**Screening results: band gap and electron affinity for films with (010) faces**

Here are 14 films with (010) faces with their band gap and electron affinity. Every value was computed with PBE, and the runs were done in GPAW. The crystal structures were relaxed beforehand with PBEsol.

```
crystal            crystal structure    film  band gap (eV)  electron affinity (eV)
Ge3Sn2Te3Se2(010)                 Cm   6.3 Å           0.31                   4.063
GaInAsP(010)                      Pm   6.1 Å           0.64                   4.476
ZrHfO4(010)                     Pmmn   7.1 Å           3.51                   2.261
Sc2GaN3(010)                    Immm   4.5 Å           1.36                   2.555
Cd2SnO4(010)                    Pbam   5.0 Å           0.88                   4.745
GaAlAs2(010)                      Cm   4.0 Å           1.76                   3.518
GeSnO4(010)                     Cmmm  13.1 Å           1.00                   6.412
Y2HfSiO7(010)                     Cm   4.6 Å           3.16                   1.579
MgSnO2(010)                   P2_1/m   7.0 Å           1.72                   2.858
Mg2Zn2Te3S(010)                   Cm   6.4 Å           2.03                   3.461
AlIn5As6(010)                     Cm  19.2 Å           0.63                   4.166
BaSnS2(010)                   P2_1/c   6.0 Å           1.99                   1.879
CdBiBrO2(010)                 P2_1/m   4.2 Å           3.07                   3.490
SiGeSn2O8(010)                  Cmm2   9.6 Å           0.80                   6.308
```

Crystals with a larger electron affinity mostly have a smaller band gap, though the trend is not strict. An exception to this trend shows up with GeSnO4(010) and Ge3Sn2Te3Se2(010). Although GeSnO4(010) has the larger electron affinity of the two (6.412 eV against 4.063 eV), its band gap is larger, at 1.00 eV against 0.31 eV. The electron affinity hardly separates GaAlAs2(010) from CdBiBrO2(010) (3.518 eV against 3.490 eV), while the band gap does, at 1.76 eV and 3.07 eV.